The following table gives the lattice parameter b and lattice parameter a of 6 crystals of space group P2_1/m that contain nitrogen, as calculated in CP2K 2026.2 with PBEsol. Unlike the other columns, the mean atomic mass comes from the formula alone, not from the calculations.

| crystal | mean atomic mass (u) | b (Å) | a (Å) |
|---|---|---|---|
| Zr2TiN3 | 45.39 | 3.162 | 5.47 |
| Si2GeN4 | 26.40 | 2.984 | 7.78 |
| HfSi2N4 | 41.53 | 3.062 | 7.84 |
| Hf2GeN4 | 69.38 | 3.364 | 7.92 |
| HfSn2N4 | 67.42 | 3.487 | 8.36 |
| GeSn2N4 | 52.30 | 3.352 | 8.62 |

Of the crystals in the table, GeSn2N4 has the largest lattice parameter a, at 8.62 Å, and Zr2TiN3 has the smallest, at 5.47 Å. In most cases, a larger lattice parameter a goes together with a larger lattice parameter b. One exception: Si2GeN4 has a larger lattice parameter a than Zr2TiN3 (7.78 Å against 5.47 Å), while the lattice parameter b of Si2GeN4 is smaller (2.984 Å against 3.162 Å).